The table below collects the band gaps for 9 crystals that contain chlorine, computed with PBE in GPAW. The mean atomic mass column isn't a calculated result, since it simply follows from the formula.

```
crystal,mean atomic mass (u),band gap (eV)
LiCl (CsCl type),21,4.4
Cs2LiLaCl6 (Fm-3m),62,4.6
CdHgAsCl (R3m),106,0.0
Rb2NaBiCl6 (P4/mmm),62,1.6
Cd2BiCl (P-6m2),117,0.0
Hg2PCl (R3m),117,0.0
Cs2TiCl6 (Fm-3m),58,2.2
Sn4Sb2BrCl (P2/m),104,0.0
Li2CoCl4 (Cmmm),31,0.4
```

On the whole, band gap and mean atomic mass pull in opposite directions, in the sense that crystals whose band gap is larger mostly have a lower mean atomic mass. Not every pair fits. With 4.6 eV, Cs2LiLaCl6 has a larger band gap than Li2CoCl4 (0.4 eV), and still its mean atomic mass of 62 u is higher than that of Li2CoCl4, 31 u. Split the table into the 3 crystals that contain lithium and the others, and the mean band gap is 3.1 eV for the first group and 0.6 eV for the second.

Here the calculations say nothing about whether each crystal can be made. Some of them exist only on paper.